### Calculated formation energy and maximum atomic spin moment for crystals of space group P4/mmm that contain gallium

VASP calculations with PBE gave the formation energy and maximum atomic spin moment of the 13 crystals of space group P4/mmm that contain gallium set out in the table. The mean atomic mass is not a calculated result. It follows directly from the formula.

\begin{tabular}{lrrr}
\hline
crystal & formation energy (eV/atom) & max. spin moment of an atom (μB) & mean atomic mass (u) \\
\hline
Lu2Ga8Ni & -0.46 & 0.00 & 87.9 \\
La2Ga8Fe & -0.40 & 1.41 & 81.0 \\
NaGdGa6 & -0.24 & 6.80 & 74.8 \\
NaEuGa6 & -0.20 & 6.46 & 74.2 \\
Zr2Ga8Co & -0.44 & 0.00 & 72.7 \\
Y2Ga8Ni & -0.49 & 0.00 & 72.2 \\
Y4Ga16Co3 & -0.51 & 0.00 & 71.7 \\
Mn6GaPbC2 & 0.01 & 2.45 & 63.1 \\
NbGa3Ni12 & -0.30 & 0.30 & 62.9 \\
CaMnGa3 & -0.25 & 3.24 & 60.8 \\
MnGa2Ni9 & -0.23 & 3.06 & 60.2 \\
Mn2GaFeC & -0.14 & 1.53 & 49.5 \\
Mn6AlGaC2 & -0.20 & 1.71 & 45.0 \\
\hline
\end{tabular}

By and large, the formation energy rises with the maximum atomic spin moment. Crystals whose maximum atomic spin moment is larger tend to have a formation energy that is higher. Compare NaGdGa6 and Mn6GaPbC2. Although NaGdGa6 has the larger maximum atomic spin moment (6.80 μB, with 2.45 μB for Mn6GaPbC2), its formation energy is lower, at −0.24 eV/atom against 0.01 eV/atom.